# Elastic constant C33, lattice parameter c and minimum optical phonon frequency across crystals of space group I422 that contain gold

This brief covers 7 crystals of space group I422 that contain gold. Their elastic constant C33, lattice parameter c and minimum optical phonon frequency, as listed in the table, were calculated with MACE-MPA-0 in MACE.

```
crystal  C33 (GPa)   c (Å)  min. optical phonon at Γ (cm⁻¹)
Zr4CoAu     189.56  5.3585                             56.1
In4CuAu      89.91  5.4505                             43.2
Na4MgAu      39.10  5.4732                             34.8
NiAuPb4      79.15  5.6541                             11.7
CoAuPb4      87.52  5.7019                             12.6
AgAuPb4      62.63  5.8488                             34.3
AuRhBi4      84.85  6.0036                             19.0
```

In terms of minimum optical phonon frequency, Zr4CoAu (56.1 cm⁻¹) and NiAuPb4 (11.7 cm⁻¹) mark the two ends of the range. A higher minimum optical phonon frequency is, for the most part, accompanied by a smaller lattice parameter c. The tendency does not hold for AgAuPb4 and NiAuPb4. Although AgAuPb4 has a higher minimum optical phonon frequency (34.3 cm⁻¹, against 11.7 cm⁻¹ for NiAuPb4), its lattice parameter c of 5.8488 Å is larger than the 5.6541 Å of NiAuPb4. Of the crystals listed, 3 contain lead. Their mean minimum optical phonon frequency is 19.5 cm⁻¹, while that of the others is 38.3 cm⁻¹.